The mean nearest-neighbour distance, transverse speed of sound and elastic constant C44 given here for 17 crystals that contain copper are calculated values (SevenNet-0, SevenNet). The mean atomic mass is not a calculated result but follows directly from the chemical formula.

```
crystal             structure  mean nearest-neighbour distance (Å)  transverse speed of sound (km/s)  mean atomic mass (u)  C44 (GPa)
MgCu3O4                  P3m1                               1.9636                             1.910                  34.9       16.7
TiAl8CoCu2               P422                               2.5054                             1.727                  37.5       12.7
Zn4CuO5                 I-4m2                               1.9947                             2.333                  40.5       50.5
Al3CoCu                  P3m1                               2.4283                             2.921                  40.7       37.6
LuCuO3       cubic perovskite                               2.0271                             3.048                  57.3       65.3
Co2NiCu                 P-6m2                               2.4914                             2.708                  60.0       51.9
CoNiCu2                 I-4m2                               2.5165                             2.259                  61.2       62.7
AlCuAg           half-Heusler                               2.5720                             1.369                  66.1       15.4
Ga3CoCu                  P3m1                               2.4310                             1.864                  66.3       21.2
Al3CuPt                  P3m1                               2.4963                             1.952                  67.9       21.2
AlInCu           half-Heusler                               2.6412                             1.599                  68.4       14.2
Co2CuPd                  P4mm                               2.4968                             2.316                  72.0       88.6
Co2CuAg                 P-6m2                               2.5666                             2.303                  72.3       32.6
Al2CuPtRu2               P4mm                               2.5522                             1.901                  85.8       63.1
Ni2CuAg3Sn2             P-4m2                               2.7532                             1.239                  92.7       16.5
CuAg2Sn                  P3m1                               2.7798                             1.193                  99.5       13.0
InNi2CuBi                P3m1                               2.5640                             1.275                 100.9       18.7
```

- A higher transverse speed of sound is mostly accompanied by a higher elastic constant C44 in this table.
- TiAl8CoCu2 and Ni2CuAg3Sn2 do not follow this trend. TiAl8CoCu2 has the higher transverse speed of sound (1.727 km/s against 1.239 km/s), but its elastic constant C44 is lower (12.7 GPa against 16.5 GPa).
- Co2CuPd and Co2CuAg have nearly the same transverse speed of sound (2.316 km/s and 2.303 km/s) but clearly different values of elastic constant C44 (88.6 GPa and 32.6 GPa).
- The highest elastic constant C44 in the table is found for Co2CuPd, with 88.6 GPa. The lowest elastic constant C44 is that of TiAl8CoCu2, with 12.7 GPa.
- For the 4 crystals that contain silver, the mean elastic constant C44 is 19.4 GPa. For the remaining crystals it is 40.3 GPa.